## Crystals that contain hafnium: formation energy and minimum direct gap

For 20 crystals that contain hafnium, the table gives the formation energy and minimum direct gap as calculated with PBE using VASP. The mean atomic mass is derived from the formula alone.

\begin{tabular}{lrrr}
\hline
crystal & formation energy (eV/atom) & mean atomic mass (u) & minimum direct gap (eV) \\
\hline
HfZnSb2 (R3m) & 0.0968 & 121.8 & 1.1 \\
HfPbO3 (P4mm) & -2.5795 & 86.7 & 2.7 \\
ZrHf3S8 (P-4m2) & -1.3077 & 73.6 & 0.7 \\
ZrHf3S8 (Immm) & -1.4518 & 73.6 & 0.4 \\
BaSrHfPbO6 (F-43m) & -2.5100 & 70.7 & 2.1 \\
HfO2 (P3\_121) & -3.3016 & 70.2 & 4.6 \\
Ba3Zr2HfO9 (Cmmm) & -3.3234 & 61.1 & 3.5 \\
HfSnO4 (P4/mmm) & -2.4036 & 60.2 & 0.8 \\
Zr3HfS8 (Amm2) & -1.3235 & 59.1 & 0.9 \\
KYHf2O6 (Fm-3m) & -3.0648 & 58.1 & 2.6 \\
Zr2HfTiS8 (C222) & -1.3583 & 55.4 & 0.2 \\
HfGeO4 (Pnc2) & -2.5315 & 52.5 & 3.0 \\
ZrHfSiGeS8 (I-4) & -0.8270 & 52.2 & 0.7 \\
Zr2HfO6 (P-3m1) & -3.4187 & 50.8 & 3.7 \\
HfSe2O6 (P2\_1/c) & -1.7301 & 48.0 & 4.2 \\
HfTiAlCuO6 (R3) & -2.6514 & 41.3 & 1.1 \\
ZrHfSi2O8 (P2) & -2.8956 & 37.8 & 4.0 \\
HfTi3O8 (Pmm2) & -3.1033 & 37.5 & 3.0 \\
Sc2HfSiO7 (Cm) & -3.3045 & 37.1 & 4.6 \\
Mg4HfGeO8 (P3m1) & -2.5685 & 34.0 & 3.4 \\
\hline
\end{tabular}

Where the minimum direct gap is larger, the formation energy is usually lower. HfSe2O6 runs against this: its minimum direct gap is larger than that of KYHf2O6 (4.2 eV against 2.6 eV), yet its formation energy is higher (−1.7301 eV/atom against −3.0648 eV/atom). The formation energy ranges from −3.4187 eV/atom for Zr2HfO6 to 0.0968 eV/atom for HfZnSb2.